### Crystals of space group Pmm2, densities of states near the Fermi level

The 16 crystals of space group Pmm2 in the table are listed with their densities of states near the Fermi level. These were obtained from calculations with PBE in GPAW. The crystal structures had been relaxed with PBEsol beforehand. The mean atomic mass requires no calculation beyond the formula.

| crystal | DOS within 0.2 eV of the Fermi level (states/eV per atom) | mean atomic mass (u) |
|---|---|---|
| Hf3Nb | 0.936 | 157.1 |
| Ag3Au3Sb2 | 0.342 | 144.8 |
| In2Cd3Pt3 | 0.327 | 144.0 |
| Ag2AuSn | 0.258 | 132.9 |
| Zn3Pt3As2 | 0.436 | 116.4 |
| CuAg2Sn | 0.258 | 99.5 |
| Sc2TaNbAg4 | 1.142 | 99.4 |
| GaIn3BiP3 | 0.056 | 89.5 |
| Sc2GaAuGe2 | 0.453 | 83.6 |
| Ti2W2Si3Ge | 0.404 | 77.5 |
| WMoN2 | 0.516 | 77.0 |
| GaCu6Sn | 0.280 | 71.2 |
| ZrHfNb2N4 | 0.368 | 63.9 |
| TiNbSiGe | 0.541 | 60.4 |
| ZrSi3Ge4 | 0.177 | 58.2 |
| Ti2Al5W | 0.575 | 51.8 |

Highest value of density of states near the Fermi level: Sc2TaNbAg4, 1.142 states/eV per atom. Lowest value: GaIn3BiP3, 0.056 states/eV per atom. The mean atomic mass does not follow the density of states near the Fermi level in any evident way in this table. For the 4 crystals that contain niobium, the density of states near the Fermi level averages 0.747 states/eV per atom, compared with 0.340 states/eV per atom for all others.